Volume per atom, density and formation energy of crystals that contain arsenic

Here you will find calculated values of the volume per atom, density and formation energy for 10 crystals that contain arsenic. The calculations were done with LDA in CP2K 2026.2.

| crystal | structure | volume per atom (Å³) | density (g/cm³) | formation energy (eV/atom) |
|---|---|---|---|---|
| Zn6As3P | R-3m | 18.858 | 5.71 | 0.0671 |
| B5SbAs2P2 | Imm2 | 13.215 | 4.87 | -0.0593 |
| BiAsTe3 | C2/m | 30.555 | 7.25 | -0.0769 |
| In4Sb3As | R3m | 32.204 | 5.80 | -0.1156 |
| Cu3AsSe4 | P-43m | 20.740 | 5.82 | -0.1249 |
| AlGa2In3As6 | Cm | 24.845 | 5.35 | -0.2743 |
| Mg4As2Se | P4/mmm | 22.370 | 3.46 | -0.4931 |
| Al8As3P5 | Pm | 20.842 | 2.97 | -0.5747 |
| Zr5Sb3As | P6_3/mcm | 20.238 | 8.17 | -0.9438 |
| Y2AsPO8 | I-4m2 | 12.085 | 4.71 | -2.9737 |

- In this table, the volume per atom and the density show no clear relation to each other.
- A crystal's density equals its mean atomic mass divided by its volume per atom. In units of u and Å³, a factor of 1.6605 converts this to g/cm³.
- Although Cu3AsSe4 and Al8As3P5 are almost equal in volume per atom (20.740 Å³ against 20.842 Å³), the density of Cu3AsSe4 is 5.82 g/cm³ and that of Al8As3P5 is 2.97 g/cm³.
- The 4 crystals that contain phosphorus have a mean volume per atom of 16.250 Å³, and the others one of 25.159 Å³.
- Of all crystals in the table, In4Sb3As has the largest volume per atom (32.204 Å³) and Y2AsPO8 the smallest (12.085 Å³).

LDA usually gives volumes slightly smaller than measured, and so densities slightly too high.